Results for films with (100) faces: surface energy, mean nearest-neighbour distance and ionisation energy

Calculations with r2SCAN+rVV10 in the unnamed code yield the surface energy, mean nearest-neighbour distance and ionisation energy for 15 films with (100) faces. These values make up the table.

| crystal | crystal structure | film | surface energy (J/m²) | mean nearest-neighbour distance (Å) | ionisation energy (eV) |
|---|---|---|---|---|---|
| Ca4P2O(100) | I4/mmm | 4.5 Å | 0.89 | 2.529 | 3.178 |
| GaAg2BS4(100) | I-4 | 11.0 Å | 0.89 | 2.120 | 5.899 |
| CeCo2Si2(100) | I4/mmm | 3.9 Å | 2.07 | 2.179 | 4.086 |
| ZrTiO4(100) | Pmma | 3.9 Å | 0.92 | 1.895 | 7.372 |
| Cu2GeSe2S(100) | Cmc2_1 | 17.3 Å | 0.36 | 2.278 | 4.932 |
| Ca2PtO4(100) | Pbam | 11.4 Å | 2.22 | 2.091 | 4.406 |
| TiSi(100) | Pnma | 6.5 Å | 2.65 | 2.433 | 3.016 |
| AlCu2BS4(100) | I-4 | 10.1 Å | 1.40 | 2.030 | 5.793 |
| ZrTi3O8(100) | Cmmm | 9.9 Å | 1.23 | 1.894 | 7.658 |
| Al4GaP5(100) | Imm2 | 7.8 Å | 1.13 | 2.328 | 5.949 |
| BaSrCa2Sb2O(100) | I4mm | 9.6 Å | 1.01 | 2.735 | 2.619 |
| KLaTiO4(100) | P4/nmm | 7.6 Å | 1.08 | 2.089 | 4.800 |
| InTlS2(100) | I4/mcm | 11.6 Å | 0.35 | 2.686 | 6.081 |
| TiGeO4(100) | Cmmm | 6.4 Å | 0.79 | 1.821 | 8.163 |
| Sr3SiO(100) | Pnma | 10.6 Å | 0.76 | 2.631 | 1.956 |

Among these crystals, TiGeO4(100) reaches the highest ionisation energy. The crystal with the lowest ionisation energy is Sr3SiO(100). On the whole, the crystals with the higher ionisation energy are those with the smaller mean nearest-neighbour distance. The tendency does not hold for InTlS2(100) and CeCo2Si2(100). Although the ionisation energy is higher for InTlS2(100), at 6.081 eV compared with 4.086 eV, its mean nearest-neighbour distance of 2.686 Å is larger than the 2.179 Å of CeCo2Si2(100). Averaged over the 3 crystals that contain silicon, the ionisation energy is 3.019 eV. For the remaining crystals the mean is 5.571 eV.